Crystals of four elements: formation energy and maximum atomic spin moment

Using VASP 6.6.1 and PBE, the formation energy and maximum atomic spin moment were calculated for 9 crystals of four elements. The results are tabulated below. The mean atomic mass is not a calculated result but follows directly from the chemical formula.

```
crystal,formation energy (eV/atom),mean atomic mass (u),max. spin moment of an atom (μB)
TiTa2NbO8 (Cmmm),-2.71,52.56,0.4
FeCuPt2F12 (P-1),-1.55,46.10,4.0
Mn2ZnCdS4 (Pm),-0.61,51.99,4.3
HfCo2SiGe (Pbcm),-0.57,79.41,0.0
Hf2Ta2Fe2C (I-4m2),-0.34,120.37,0.0
Hf9Mn3ReAs (P6_3/mmc),-0.26,145.17,1.3
V2Co9Ni3As7 (P-6),-0.21,63.47,2.1
Li8MgMn3Ir4 (P-42m),-0.10,63.34,3.3
Nb6Zn16Fe6Cu (Fm-3m),0.04,69.04,2.2
```

- With mean atomic masses of 52.56 u and 51.99 u, TiTa2NbO8 and Mn2ZnCdS4 are nearly alike in this respect, but their maximum atomic spin moments, 0.4 μB and 4.3 μB, are clearly apart.
- A higher mean atomic mass usually goes with a smaller maximum atomic spin moment in this table.
- A case that does not fit is the comparison of Nb6Zn16Fe6Cu (mean atomic mass 69.04 u, maximum atomic spin moment 2.2 μB) with TiTa2NbO8 (mean atomic mass 52.56 u, maximum atomic spin moment 0.4 μB), where the higher mean atomic mass is accompanied by a larger maximum atomic spin moment.
- For the 3 entries that contain hafnium, the maximum atomic spin moment averages 0.4 μB. The corresponding mean for the other entries is 2.7 μB.